Crystals that contain selenium compared by band gaps

Using G0W0@PBE in ABINIT 10.8.3, we obtained the band gaps of 7 crystals that contain selenium. The table shows them. Before these calculations, all structures had been relaxed with PBE. Unlike the other columns, the mean atomic mass needs no calculation. The formula gives it.

| crystal | structure | band gap (eV) | mean atomic mass (u) |
|---|---|---|---|
| ZnSn2SeS2 | P3m1 | 2.2 | 74.3 |
| Li2Se | antifluorite | 4.5 | 31.0 |
| Mg3Te2Se | P3m1 | 3.0 | 67.8 |
| MgZnSe2 | P-4m2 | 2.7 | 61.9 |
| Cd3Te2Se | P3m1 | 0.8 | 111.9 |
| Sr3GeSe | P3m1 | 0.6 | 82.9 |
| ZnCd2TeSe2 | P3m1 | 1.0 | 96.0 |

- Li2Se has the largest band gap, 4.5 eV. Sr3GeSe has the smallest band gap, 0.6 eV.
- A trend links the two properties. When the band gap is larger, the mean atomic mass is usually lower.
- An exception is Mg3Te2Se. Its band gap of 3.0 eV is larger than the 2.7 eV of MgZnSe2. Its mean atomic mass of 67.8 u is higher than the 61.9 u of MgZnSe2.